# Electron affinity, minimum direct gap and ionisation energy of sheets that contain germanium

For 11 sheets that contain germanium, the electron affinity, minimum direct gap and ionisation energy given here were calculated with HSE06@PBE, using GPAW 26.7.0. The structural parameters on which these values rest were obtained in an earlier relaxation with PBE.

```
crystal	electron affinity (eV)	minimum direct gap (eV)	ionisation energy (eV)
GeSnO2	2.320	3.8	5.883
GeBrN	4.682	2.5	7.189
Ge2NCl	3.802	1.8	4.990
Ge2BrN	3.920	1.7	5.136
Ge2IN	4.087	1.5	5.500
GeBiSbSe4	4.617	1.4	5.792
InGeBiSe4	4.841	1.3	5.944
GaGeBiSe4	4.613	1.1	5.608
GeSnSe2S2	5.512	1.0	6.346
InGeSbSe4	4.731	0.9	5.586
GeSnSe4	5.485	0.9	6.261
```

The ionisation energy ranges from 4.990 eV for Ge2NCl to 7.189 eV for GeBrN. The ionisation energy and the electron affinity tend to increase together: where the ionisation energy is higher, the electron affinity is mostly larger too. One departure from this pattern concerns GeSnO2 and Ge2IN. The ionisation energy of GeSnO2 is higher (5.883 eV against 5.500 eV), while its electron affinity is smaller (2.320 eV against 4.087 eV). Although the ionisation energy of GeSnO2 (5.883 eV) is close to that of InGeBiSe4 (5.944 eV), their electron affinity values, 2.320 eV and 4.841 eV, are distinctly different.